# Crystals of space group P3m1 that contain tin: calculated formation energy and mean nearest-neighbour distance

Using VASP 6.6.1 with PBE, we computed the formation energy and mean nearest-neighbour distance of 10 crystals of space group P3m1 that contain tin, and the table reports the results. The column for the mean atomic mass is derived from the formula rather than from the calculations. It should be kept in mind that these calculations do not establish whether every crystal listed can be made. Some exist only on paper.

\begin{tabular}{lrrr}
\hline
crystal & formation energy (eV/atom) & mean nearest-neighbour distance (Å) & mean atomic mass (u) \\
\hline
Si4SnPbC4 & 0.289 & 2.0049 & 48.6 \\
ZrGe3Sn4 & 0.203 & 2.6931 & 98.0 \\
Hf3GeSnC3 & 0.089 & 2.2168 & 95.4 \\
Zr3Ge4Sn & 0.060 & 2.6531 & 85.4 \\
InAgSn & 0.050 & 2.9951 & 113.8 \\
In2Cu3Au3Sn & 0.010 & 2.6586 & 125.5 \\
AuSn2SbTe5 & -0.132 & 3.0316 & 132.7 \\
ZnSn2S3 & -0.427 & 2.5236 & 66.5 \\
SiSn3O8 & -1.560 & 1.7947 & 42.7 \\
ZrSn3O8 & -1.741 & 1.9385 & 47.9 \\
\hline
\end{tabular}

As a rule, though not without exceptions, the crystals with the larger mean nearest-neighbour distances also show the higher mean atomic masses. An example that departs from the trend is ZrGe3Sn4. Its mean nearest-neighbour distance of 2.6931 Å lies above the 2.6586 Å of In2Cu3Au3Sn, yet its mean atomic mass is lower: 98.0 u against 125.5 u. Among these crystals, AuSn2SbTe5 has the largest mean nearest-neighbour distance, 3.0316 Å, and SiSn3O8 the smallest, 1.7947 Å.